Calculated elastic constant C13, Young's modulus, density and elastic constant C33 of crystals that contain tellurium

The table below lists the elastic constant C13, Young's modulus, density and elastic constant C33 of 6 crystals that contain tellurium, calculated at the LDA level with VASP.

| crystal | C13 (GPa) | Young's modulus (GPa) | density (g/cm³) | C33 (GPa) |
|---|---|---|---|---|
| Pb3TeSeS (P3m1) | 44.0 | 79.12 | 8.41 | 77.9 |
| ZnCdTe2 (R3m) | 33.0 | 51.02 | 5.96 | 88.1 |
| Cd2TeSe (P3m1) | 36.5 | 40.98 | 5.94 | 82.9 |
| Zn5TeS4 (I-4m2) | 63.9 | 88.65 | 4.79 | 102.8 |
| AgInTe2 (I-42d) | 43.5 | 42.42 | 6.20 | 62.0 |
| HgCdTe2 (P-4m2) | 40.5 | 40.32 | 7.06 | 57.6 |

For density, the extremes are Pb3TeSeS at 8.41 g/cm³ and Zn5TeS4 at 4.79 g/cm³, the former being the highest and the latter the lowest in the table. The data suggest that the elastic constant C33 is generally lower for crystals with a higher density. Compare Pb3TeSeS with AgInTe2: density 8.41 g/cm³ against 6.20 g/cm³, elastic constant C33 77.9 GPa against 62.0 GPa. Here the higher density comes with a higher elastic constant C33, contrary to the tendency.